Using VASP with r2SCAN, the work function and density of states near the Fermi level were calculated for 12 films with (010) faces that contain nitrogen, and the results are gathered in the table. Before these calculations, all structures were relaxed with PBEsol.

```
crystal         crystal structure                   film  work function (eV)  DOS within 0.2 eV of the Fermi level (states/eV per atom)
ZrHfTiN3(010)                Imm2                  4.4 Å               2.553                                                       0.48
Na3N2O4(010)                    –  8 Å, N at the surface               4.161                                                       1.01
AlBAsN(010)                    Cm                  3.9 Å               4.260                                                       0.43
Zr5HfN6(010)                 C2/m                 14.5 Å               2.728                                                       0.36
TaNb2N3(010)                   Cm                  5.9 Å               4.248                                                       0.59
TaNb2CN2(010)                Imm2                  8.8 Å               3.026                                                       0.40
Ti4CN3(010)                  C2/m                  6.0 Å               3.496                                                       0.50
Ti2CN(010)                   Pmmn                  4.2 Å               2.993                                                       0.38
ZrHf3CN(010)                 Amm2                 15.1 Å               3.462                                                       0.55
Zr3CN2(010)                  Immm                  9.2 Å               2.324                                                       0.23
HfTiN2(010)                  C2/m                  9.3 Å               2.814                                                       0.39
Zr2HfTiN2(010)               Amm2                 11.4 Å               3.297                                                       0.73
```

The density of states near the Fermi level spans from 0.23 states/eV per atom for Zr3CN2(010) up to 1.01 states/eV per atom for Na3N2O4(010). Broadly, crystals with a higher density of states near the Fermi level also tend to have a larger work function. Still, there are departures from the trend, such as Zr2HfTiN2(010) and AlBAsN(010). Here Zr2HfTiN2(010) has the higher density of states near the Fermi level, at 0.73 states/eV per atom against 0.43 states/eV per atom, while its work function is smaller, at 3.297 eV against 4.260 eV. We see a further exception when comparing ZrHfTiN3(010) with Ti2CN(010). The density of states near the Fermi level is higher for ZrHfTiN3(010) than for Ti2CN(010) (0.48 states/eV per atom and 0.38 states/eV per atom), whereas the work function of ZrHfTiN3(010), 2.553 eV, is smaller than the 2.993 eV of Ti2CN(010).